We report here the c-axis product of resistivity and mean free path and shear modulus of 9 crystals of three elements. Each value comes from a PBEsol calculation run in the unnamed code.

| crystal | c-axis product of resistivity and mean free path (×10⁻¹⁶ Ω m²) | shear modulus (GPa) |
|---|---|---|
| TiAl2Ru3 (P4/mmm) | 7.96 | 109 |
| TiVC2 (P4/mmm) | 8.04 | 217 |
| HfMo2C3 (P-3m1) | 10.98 | 149 |
| TiAl2Rh (P3m1) | 12.77 | 60 |
| Ti3Cu2W (P4/mmm) | 13.05 | 51 |
| NbCo2Cu (P4/mmm) | 19.06 | 66 |
| Ta2VN3 (P-6) | 33.73 | 179 |
| Ta2NbN3 (P-6) | 35.74 | 189 |
| TiRu2Ge (P4/mmm) | 43.82 | 97 |

The c-axis product of resistivity and mean free path does not follow the shear modulus in any evident way for this set of crystals. The c-axis product of resistivity and mean free path ranges from 7.96 ×10⁻¹⁶ Ω m² for TiAl2Ru3 to 43.82 ×10⁻¹⁶ Ω m² for TiRu2Ge.